Values of Young's modulus, band gap and density across crystals that contain magnesium

For this entry we calculated the Young's modulus, band gap and density of 6 crystals that contain magnesium, using revPBE as implemented in SIESTA 5.4.2. No calculation is needed for the mean atomic mass: it follows from the chemical formula.

| crystal | structure | mean atomic mass (u) | Young's modulus (GPa) | band gap (eV) | density (g/cm³) |
|---|---|---|---|---|---|
| LaMgAlAu | F-43m | 96.8 | 48.1 | 0.00 | 6.79 |
| MgCd3Te4 | P3m1 | 109.0 | 28.1 | 0.95 | 4.82 |
| MgCd3Se4 | P3m1 | 84.7 | 38.0 | 0.98 | 4.61 |
| MgCdSeS | Pmm2 | 61.9 | 44.3 | 1.66 | 3.75 |
| MgZnF4 | Cmmm | 27.6 | 105.1 | 5.15 | 3.69 |
| Mg4N | Pm-3m | 22.2 | 95.8 | 0.00 | 2.07 |

The highest Young's modulus belongs to MgZnF4, with 105.1 GPa, and the lowest Young's modulus to MgCd3Te4, with 28.1 GPa. On the whole, the mean atomic mass goes down as the Young's modulus goes up. Expect some exceptions. For LaMgAlAu and MgCd3Se4 the rule breaks down. The Young's modulus is 48.1 GPa for LaMgAlAu and 38.0 GPa for MgCd3Se4, while the mean atomic mass is 96.8 u for LaMgAlAu and 84.7 u for MgCd3Se4, so the mean atomic mass of LaMgAlAu is higher. The mean Young's modulus is 36.8 GPa among the 3 crystals that contain cadmium and 83.0 GPa among the rest.